### Films with (010) faces that contain arsenic: surface energy and mean nearest-neighbour distance

Calculations with PET-OMAD-S in UPET give the surface energy and mean nearest-neighbour distance of the 10 films with (010) faces that contain arsenic shown in the table.

| crystal | crystal structure | film | surface energy (J/m²) | mean nearest-neighbour distance (Å) |
|---|---|---|---|---|
| TaNbAsP(010) | Imm2 | 3.4 Å | 2.1 | 2.435 |
| HfMoAs2(010) | Imm2 | 5.3 Å | 2.1 | 2.538 |
| AlGa3As2P2(010) | Cm | 3.9 Å | 0.7 | 2.329 |
| AlGa3AsP3(010) | Cm | 3.9 Å | 0.7 | 2.307 |
| Ga3As2P(010) | Imm2 | 12.0 Å | 0.7 | 2.380 |
| CdAs(010) | Pbca | 7.8 Å | 0.5 | 2.551 |
| Al2In3As4N(010) | R3m | 6.0 Å | 0.6 | 2.386 |
| Al5InAs6(010) | Cm | 12.2 Å | 0.8 | 2.457 |
| Ta2AsP(010) | Imm2 | 5.1 Å | 2.7 | 2.502 |
| AlGaIn2As4(010) | Cm | 8.4 Å | 0.6 | 2.494 |

Mean nearest-neighbour distance and surface energy are not clearly related in these crystals.